The table below lists 7 molybdenum-doped crystals that contain carbon with their density of states near the Fermi level, substitution energy and distance to the site's neighbours. All values were calculated with PBE in VASP 6.6.1.

```
crystal    crystal structure                      defect  DOS within 0.4 eV of the Fermi level (states/eV per atom)  substitution energy (eV)  mean distance to neighbours (Å)
V2AlC               P6_3/mmc  Mo-doped, cell of 32 atoms                                                      0.567                      0.58                             2.09
TaNbC2                  R-3m  Mo-doped, cell of 28 atoms                                                      0.340                      1.40                             2.25
Hf7TiC4N4               Pmm2  Mo-doped, cell of 32 atoms                                                      0.258                      3.09                             2.28
TaNbC                   P3m1  Mo-doped, cell of 27 atoms                                                      0.383                      0.74                             2.15
ZrTa2WC4                Cmmm  Mo-doped, cell of 32 atoms                                                      0.317                     −0.14                             2.22
TiNbCN                   R3m  Mo-doped, cell of 28 atoms                                                      0.364                      2.37                             2.20
Hf2Ta2CN3              P-6m2  Mo-doped, cell of 32 atoms                                                      0.321                      2.58                             2.30
```

- Of all crystals here, Mo-doped Hf7TiC4N4 comes out with the lowest density of states near the Fermi level, 0.258 states/eV per atom. At the other end is Mo-doped V2AlC, with 0.567 states/eV per atom.
- The density of states near the Fermi level and the distance to the site's neighbours tend to move in opposite directions: where the density of states near the Fermi level is higher, the distance to the site's neighbours is usually smaller.
- Mo-doped TaNbC2 and Mo-doped ZrTa2WC4 go against this tendency. With a density of states near the Fermi level of 0.340 states/eV per atom, Mo-doped TaNbC2 is above Mo-doped ZrTa2WC4 (0.317 states/eV per atom), while the distance to the site's neighbours of Mo-doped TaNbC2, 2.25 Å, is larger than that of Mo-doped ZrTa2WC4, 2.22 Å.
- If you take only the 3 crystals that contain nitrogen, the mean density of states near the Fermi level is 0.314 states/eV per atom, compared with 0.402 states/eV per atom for the rest.

We treat neutral defects only, with energies for atoms exchanged with the pure elements.